Shear modulus, transverse speed of sound and longitudinal speed of sound of crystals of space group Fmmm

We ran PET-OMat-S calculations in UPET 0.3.1 for 13 crystals of space group Fmmm. The table shows the resulting shear modulus, transverse speed of sound and longitudinal speed of sound.

| crystal | shear modulus (GPa) | transverse speed of sound (km/s) | longitudinal speed of sound (km/s) |
|---|---|---|---|
| Ca2LiMg2B3N6 | 30 | 3.42 | 7.1 |
| CoNiB | 111 | 3.67 | 7.0 |
| CoRuB | 74 | 2.81 | 6.2 |
| Nb3Al7Ru2 | 38 | 2.56 | 5.9 |
| Mn2Al3InCo2 | 62 | 3.05 | 5.6 |
| ReMo2 | 109 | 2.84 | 5.6 |
| Co7Pd | 85 | 3.02 | 5.6 |
| W4Mo3 | 131 | 2.94 | 5.4 |
| Mn7FeNi8 | 42 | 2.35 | 5.3 |
| Fe4Ni | 59 | 2.68 | 5.3 |
| TaAl2Co | 33 | 2.01 | 4.7 |
| Nb6W | 24 | 1.58 | 4.7 |
| Pd3PtS4 | 24 | 1.85 | 4.3 |

Ca2LiMg2B3N6 has the highest longitudinal speed of sound here (7.1 km/s). Pd3PtS4 has the lowest (4.3 km/s). Where the transverse speed of sound is higher, the longitudinal speed of sound is usually higher too.

W4Mo3 breaks the pattern when set beside Nb3Al7Ru2. Its transverse speed of sound is higher (2.94 km/s against 2.56 km/s). Its longitudinal speed of sound, however, is lower (5.4 km/s against 5.9 km/s). The comparison of Mn2Al3InCo2 with CoRuB gives one more exception. Here Mn2Al3InCo2 has the higher transverse speed of sound of the two, at 3.05 km/s compared with 2.81 km/s. But Mn2Al3InCo2 has a lower longitudinal speed of sound, at 5.6 km/s compared with 6.2 km/s for CoRuB. 3 crystals in the table contain boron. Their mean longitudinal speed of sound is 6.8 km/s, compared with 5.2 km/s for the remaining ones.